This table contains 17 films with (11-20) faces. For each, the work function and density of states near the Fermi level were calculated with PBE in CP2K. Before these calculations, all structures had been relaxed with LDA.

| crystal | crystal structure | film | work function (eV) | DOS within 0.2 eV of the Fermi level (states/eV per atom) |
|---|---|---|---|---|
| TaNbN2(11-20) | P-6m2 | 4.4 Å | 4.06 | 0.9 |
| VBC(11-20) | P-6m2 | 6.9 Å | 4.98 | 0.6 |
| YTaC2(11-20) | R-3m | 6.5 Å | 3.03 | 0.2 |
| CrCuSe2(11-20) | R3m | 5.5 Å | 4.76 | 0.4 |
| CoPdO2(11-20) | R-3m | 7.0 Å | 4.43 | 0.5 |
| NbW2CN2(11-20) | P-6m2 | 7.2 Å | 4.58 | 0.5 |
| CdSnTe2(11-20) | R-3m | 6.5 Å | 4.48 | 0.3 |
| HfMoCN(11-20) | P3m1 | 7.4 Å | 3.88 | 0.5 |
| VMoN2(11-20) | P6_3/mmc | 6.9 Å | 3.85 | 0.6 |
| HfTiC2(11-20) | R-3m | 9.4 Å | 3.58 | 0.3 |
| HfTaN2(11-20) | P-6m2 | 4.5 Å | 3.91 | 0.7 |
| Si2GeC(11-20) | P3m1 | 5.1 Å | 4.70 | 0.2 |
| ZnCu3(11-20) | R-3m | 5.1 Å | 4.33 | 0.4 |
| NbAlN2(11-20) | R-3m | 5.7 Å | 3.89 | 0.4 |
| Ba3Sr2Si10(11-20) | – | 10 Å, Sr at the surface | 3.69 | 0.3 |
| NiSnSb2(11-20) | R3m | 6.3 Å | 4.44 | 0.7 |
| TaNbC2(11-20) | R-3m | 4.7 Å | 4.17 | 0.6 |

The work function ranges from 3.03 eV for YTaC2(11-20) to 4.98 eV for VBC(11-20). Ordering the crystals by work function gives no recognisable order in the density of states near the Fermi level.